# Films that contain barium: mean nearest-neighbour distance, band gap and surface energy

The following values of the mean nearest-neighbour distance, band gap and surface energy refer to 11 films that contain barium and were obtained from PBEsol calculations performed with GPAW.

| crystal | crystal structure | film | mean nearest-neighbour distance (Å) | band gap (eV) | surface energy (J/m²) |
|---|---|---|---|---|---|
| BaMg2Pb2(100) | P4/nmm | 4.9 Å | 3.05 | 0.00 | 0.6 |
| Ba2P(10-11) | R-3m | 7.8 Å | 3.04 | 0.00 | 0.4 |
| Ba5P4(100) | Pnma | 8.3 Å | 2.92 | 0.59 | 0.5 |
| BaGa4Sn(11-20) | P3m1 | 9.5 Å | 2.82 | 0.00 | 0.6 |
| BaAgAs(11-20) | P6_3/mmc | 4.6 Å | 2.76 | 0.81 | 0.8 |
| BaAg2As2(100) | I4/mmm | 4.5 Å | 2.74 | 0.00 | 0.7 |
| BaAlSi(11-20) | P-6m2 | 4.3 Å | 2.73 | 0.00 | 0.9 |
| BaLi2Ga2(100) | I4/mmm | 7.4 Å | 2.72 | 0.00 | 0.7 |
| BaPtSi3(100) | I4mm | 4.4 Å | 2.61 | 0.00 | 1.0 |
| BaCaSi4(110) | C222_1 | 6.5 Å | 2.60 | 0.00 | 0.8 |
| BaZnAsF(100) | P4/nmm | 6.3 Å | 2.50 | 0.60 | 0.7 |

A tendency can be seen for the mean nearest-neighbour distance to be smaller in those crystals whose surface energy is higher. BaAlSi(11-20) and BaZnAsF(100) illustrate that the relation is not strict: BaAlSi(11-20) has the higher surface energy of the two (0.9 J/m² against 0.7 J/m²), yet the larger mean nearest-neighbour distance (2.73 Å against 2.50 Å). At the upper end of the mean nearest-neighbour distance values stands BaMg2Pb2(100), with 3.05 Å. At the lower end stands BaZnAsF(100), with 2.50 Å.